# Calculated electron affinity, minimum direct gap and ionisation energy of films that contain gallium

The table lists the electron affinity, minimum direct gap and ionisation energy of 12 films that contain gallium, which I calculated with PBE in SIESTA 5.4.2. I used structures that had been relaxed beforehand with PBEsol.

| crystal | crystal structure | film | electron affinity (eV) | minimum direct gap (eV) | ionisation energy (eV) |
|---|---|---|---|---|---|
| GaInSb2(11-20) | P3m1 | 4.5 Å | 3.5 | 1.4 | 4.89 |
| Ga2PN(100) | Pmn2_1 | 5.2 Å | 3.9 | 1.6 | 5.44 |
| Ga2O3(0001) | R-3c | 9.0 Å | 3.9 | 3.0 | 6.85 |
| Al2Ga3As2P3(100) | Imm2 | 7.8 Å | 4.0 | 1.7 | 5.16 |
| Sc2GaN3(10-10) | P-3m1 | 10.8 Å | 3.0 | 1.3 | 4.06 |
| GaInO3(10-10) | P6_3/mmc | 5.8 Å | 4.8 | 1.4 | 6.23 |
| Ga3SbAsP(11-20) | P3m1 | 6.1 Å | 4.6 | 0.4 | 4.88 |
| Ga3Sb2As(11-20) | P3m1 | 8.5 Å | 3.8 | 1.1 | 4.54 |
| GaInSbAs(11-20) | P3m1 | 6.5 Å | 4.2 | 1.1 | 4.90 |
| Ga2InN3(110) | – | 10 Å, In at the surface | 4.3 | 0.3 | 4.54 |
| Al4GaSb4P(11-20) | R3m | 4.3 Å | 3.5 | 1.6 | 5.02 |
| Sc3Ga2N5(110) | I4/mmm | 6.6 Å | 2.9 | 0.8 | 3.72 |

As a tendency, I see a larger minimum direct gap in the crystals whose ionisation energy is higher. An exception to this tendency: Ga3SbAsP(11-20) has an ionisation energy of 4.88 eV, above the 4.06 eV of Sc2GaN3(10-10), but its minimum direct gap (0.4 eV) is smaller than that of Sc2GaN3(10-10) (1.3 eV). I also see the tendency broken for GaInO3(10-10) against Al2Ga3As2P3(100). With 6.23 eV, GaInO3(10-10) has a higher ionisation energy than Al2Ga3As2P3(100) (5.16 eV), while its minimum direct gap (1.4 eV) is smaller than that of Al2Ga3As2P3(100) (1.7 eV). Ga2O3(0001) has the largest minimum direct gap in the table (3.0 eV), and Ga2InN3(110) has the smallest minimum direct gap (0.3 eV).